Using PBEsol in VASP 6.6.1, we computed the minimum optical phonon frequency, band gap and density of 8 crystals that contain rubidium. The table summarizes what came out.

| crystal | structure | min. optical phonon at Γ (cm⁻¹) | band gap (eV) | density (g/cm³) |
|---|---|---|---|---|
| RbMgCuF4 | P4/mmm | −57 | 0.00 | 3.676 |
| RbBiSe2 | R-3m | 56 | 1.04 | 5.987 |
| Rb3VO8 | I-42m | 38 | 1.11 | 3.832 |
| RbBa2PCl2 | P-6m2 | 36 | 1.31 | 3.681 |
| RbLiS2 | P3m1 | −127 | 1.38 | 2.494 |
| Rb2PdF6 | Fm-3m | 65 | 2.26 | 4.185 |
| Rb4ZrSe4 | P-43m | 27 | 2.63 | 3.747 |
| RbNaMgF4 | P4/mmm | −142 | 5.01 | 2.938 |

The density spans a range from 2.494 g/cm³ for RbLiS2 up to 5.987 g/cm³ for RbBiSe2. Sorting by minimum optical phonon frequency and by density gives broadly similar orders, since crystals with a higher minimum optical phonon frequency tend to have a higher density. When RbBa2PCl2 and Rb4ZrSe4 are compared, the tendency is reversed: RbBa2PCl2 has the higher minimum optical phonon frequency, 36 cm⁻¹ against 27 cm⁻¹, yet its density is lower, 3.681 g/cm³ against 3.747 g/cm³. When reading the table, treat a negative phonon frequency as an imaginary frequency. This means the structure, as computed, is not stable in this form.